## Minimum direct gaps across crystals that contain gallium

For 11 crystals that contain gallium, I give the minimum direct gaps below. These are calculated values, obtained with PBE as implemented in ABINIT. Before these calculations, all structures were relaxed with LDA. Mean atomic masses come from the chemical formulas and are not part of the computed results.

| crystal | structure | minimum direct gap (eV) | mean atomic mass (u) |
|---|---|---|---|
| AlGa2InSb4 | Cm | 0.219 | 96 |
| GaAlSb2 | P3m1 | 0.276 | 85 |
| Ga3SbAsP | Imm2 | 0.462 | 73 |
| GaInN2 | P3m1 | 0.497 | 53 |
| Ga2AsP | P3m1 | 0.983 | 61 |
| GaAlAs2 | R3m | 0.996 | 62 |
| InGaZnO4 | R3m | 1.432 | 45 |
| Al2Ga2InP5 | Imm2 | 1.511 | 46 |
| Al2Ga2InN5 | R3m | 2.538 | 38 |
| Al2GaInO6 | Cm | 2.752 | 33 |
| Al5GaN6 | R3 | 3.932 | 24 |

I see a tendency for a higher mean atomic mass to go with a smaller minimum direct gap. It is not without exceptions. I note an exception in GaAlAs2 and GaInN2. The mean atomic mass is 62 u for GaAlAs2 and 53 u for GaInN2, and the minimum direct gap is 0.996 eV and 0.497 eV, so the minimum direct gap of GaAlAs2 is larger. Averaged over the 3 crystals that contain antimony, the minimum direct gap is 0.319 eV, against 1.830 eV for the rest.